Listed below are 6 crystals that contain tin with their bulk modulus, Debye temperature and Poisson's ratio. All values were computed with optB88-vdW using VASP 6.6.1.

```
crystal,structure,bulk modulus (GPa),elastic Debye temperature (K),Poisson's ratio
SiSn,wurtzite,55.4,313.4,0.231
Sn2TeSe,R-3m,46.3,229.2,0.245
SnO2,rutile,185.7,511.9,0.301
CuPd2Sn,P4/mmm,140.4,266.9,0.366
YSn3,Cu3Au type,58.3,170.0,0.375
AuPd2Sn,P4/mmm,137.6,178.1,0.419
```

The Poisson's ratio ranges from 0.231 for SiSn to 0.419 for AuPd2Sn. A higher Debye temperature mostly goes with a lower Poisson's ratio in these crystals. The trend does not hold for SnO2 relative to SiSn: Debye temperature 511.9 K against 313.4 K, Poisson's ratio 0.301 against 0.231. The crystal with the higher Debye temperature thus has the higher Poisson's ratio.